### Crystals of three elements: density and mean nearest-neighbour distance

Calculations with PET-OMat-S in UPET provide the density and mean nearest-neighbour distance of 11 crystals of three elements, which are given in the table below. The mean atomic mass follows from the formula and is therefore not a calculated result.

| crystal | structure | mean atomic mass (u) | density (g/cm³) | mean nearest-neighbour distance (Å) |
|---|---|---|---|---|
| KSnF3 | cubic perovskite | 43 | 3.38 | 2.56 |
| Ga3Sb2As | Imm2 | 88 | 5.25 | 2.56 |
| GaInSe2 | I4/mcm | 86 | 5.30 | 2.66 |
| In2HgTe4 | I-4 | 134 | 5.95 | 2.86 |
| VCo2Si | Heusler | 49 | 7.17 | 2.46 |
| AlCo2Cu | P3m1 | 52 | 7.21 | 2.49 |
| Zr2NbGe6 | C222 | 79 | 7.41 | 2.72 |
| CoAgGe2 | Pmc2_1 | 78 | 8.10 | 2.44 |
| ZrTa3Si4 | Pmmm | 93 | 9.43 | 2.64 |
| CoPtO2 | R-3m | 72 | 11.32 | 1.94 |
| MnNi2Pt3 | P2/m | 126 | 15.71 | 2.64 |

On the whole, the crystals with the higher mean atomic mass are also those with the larger mean nearest-neighbour distance. Not every pair follows this pattern. For CoAgGe2 the mean atomic mass is 78 u and for KSnF3 it is 43 u, so CoAgGe2 has the higher mean atomic mass, yet the mean nearest-neighbour distance of CoAgGe2, 2.44 Å, is smaller than the 2.56 Å of KSnF3. The mean nearest-neighbour distance ranges from 1.94 Å for CoPtO2 to 2.86 Å for In2HgTe4.